Crystals that contain tungsten: mean nearest-neighbour distance and density

Below are the mean nearest-neighbour distance and density of 15 crystals that contain tungsten. The values are results of SevenNet-0 calculations carried out with SevenNet. Unlike the other columns, the mean atomic mass is not calculated but taken from the formula.

| crystal | mean atomic mass (u) | mean nearest-neighbour distance (Å) | density (g/cm³) |
|---|---|---|---|
| Ta3AgW4 (Pm) | 173.26 | 2.74 | 16.97 |
| ReW7 (C2/m) | 184.14 | 2.73 | 19.02 |
| TaW6 (C2/m) | 183.43 | 2.73 | 18.52 |
| Ti2V2WMo (C2/m) | 79.57 | 2.68 | 8.19 |
| WSiGe (P4/mmm) | 94.85 | 2.67 | 10.77 |
| CeWPb2S6 (P4/mmm) | 93.07 | 2.58 | 5.90 |
| WMo4As3P2 (Cm) | 85.44 | 2.44 | 8.88 |
| Co3W3Si2Ge (P-62m) | 95.24 | 2.39 | 12.12 |
| W2SiC (P-6m2) | 101.94 | 2.31 | 13.23 |
| Mn3Co4WP4 (Pm) | 59.02 | 2.25 | 8.50 |
| Nb3W3C2N4 (Cm) | 75.86 | 2.16 | 11.63 |
| V2W3C5 (P-6m2) | 71.35 | 2.16 | 11.79 |
| La2WO6 (P2_12_12_1) | 61.96 | 2.05 | 6.72 |
| ScCuW2O8 (P2) | 50.35 | 1.93 | 7.01 |
| WSnO5 (Amm2) | 54.65 | 1.93 | 6.21 |

A higher mean atomic mass usually goes together with a higher density in this table. CeWPb2S6 has a higher mean atomic mass than Mn3Co4WP4 (93.07 u against 59.02 u), but its density is lower (5.90 g/cm³ against 8.50 g/cm³). The lower density of CeWPb2S6 compared with Mn3Co4WP4 follows from the room its atoms occupy, 26.204 Å³ per atom against 11.530 Å³. This outweighs their higher mean mass. The density ranges from 5.90 g/cm³ for CeWPb2S6 to 19.02 g/cm³ for ReW7. Of the crystals in the table, 3 contain oxygen. Their mean density is 6.65 g/cm³, while that of the others is 12.13 g/cm³.